# Computed band gap and effective electron mass across crystals that contain phosphorus

Below are 10 crystals that contain phosphorus with their band gap and effective electron mass, as calculated in CP2K with LDA. All geometries were relaxed with r2SCAN beforehand. The mean atomic mass is simply derived from the formula, so it does not depend on the calculations.

```
crystal	band gap (eV)	electron mass (mₑ)	mean atomic mass (u)
NaMnPO4 (Pnma)	2.1	0.896	24.7
Al7GaP8 (Pm)	1.7	0.324	31.6
GaAlP2 (Cm)	1.5	0.302	39.7
Al4As3P (R3m)	1.4	0.356	45.5
Al2Ga2InP5 (Imm2)	1.3	0.290	46.3
Ga2In3P5 (C2)	0.7	0.054	63.9
Al8Sb6AsP (Amm2)	0.7	0.160	65.8
AlGa2In2P5 (R3m)	0.6	0.082	55.1
Al6Sb3As2P (Cm)	0.6	0.120	59.0
HgP4 (P4_12_12)	0.4	0.202	64.9
```

There is a rough trend that the band gap is smaller where the mean atomic mass is higher. The trend breaks for Ga2In3P5 and AlGa2In2P5. Ga2In3P5 has a mean atomic mass of 63.9 u and AlGa2In2P5 one of 55.1 u, yet the band gap is 0.7 eV for Ga2In3P5 and 0.6 eV for AlGa2In2P5, so larger for Ga2In3P5. We see this again for Al8Sb6AsP compared with Al6Sb3As2P: the mean atomic mass is 65.8 u for Al8Sb6AsP and 59.0 u for Al6Sb3As2P, so Al8Sb6AsP has the higher mean atomic mass, but the band gap of Al8Sb6AsP is larger at 0.7 eV versus 0.6 eV. Of all crystals in the table, NaMnPO4 has the largest band gap (2.1 eV) and HgP4 the smallest band gap (0.4 eV).